Crystals of space group Amm2: Poisson's ratio, density and volume per atom

Each row of the table is one of 6 crystals of space group Amm2. The columns give the Poisson's ratio, density and volume per atom. These are results of PBE calculations in Quantum ESPRESSO 7.5. Expect PBE to give slightly large volumes. The densities then turn out slightly too low.

```
crystal    Poisson's ratio  density (g/cm³)  volume per atom (Å³)
MgZn2CdO4            0.370            4.931                13.952
ZrTiPb2O6            0.321            7.595                14.200
Li2TaNbO6            0.363            4.446                14.332
Al4AsP3              0.258            2.663                21.499
Al4As3P              0.254            3.304                22.850
K4Ag2AsP             0.287            3.317                29.918
```

The highest Poisson's ratio in the table belongs to MgZn2CdO4, at 0.370. The lowest belongs to Al4As3P, at 0.254. As a rule, a larger volume per atom goes with a lower Poisson's ratio in this table. Compare Li2TaNbO6 with ZrTiPb2O6. Li2TaNbO6 has a volume per atom of 14.332 Å³, ZrTiPb2O6 one of 14.200 Å³. Still, Li2TaNbO6 has a higher Poisson's ratio, with 0.363 against 0.321.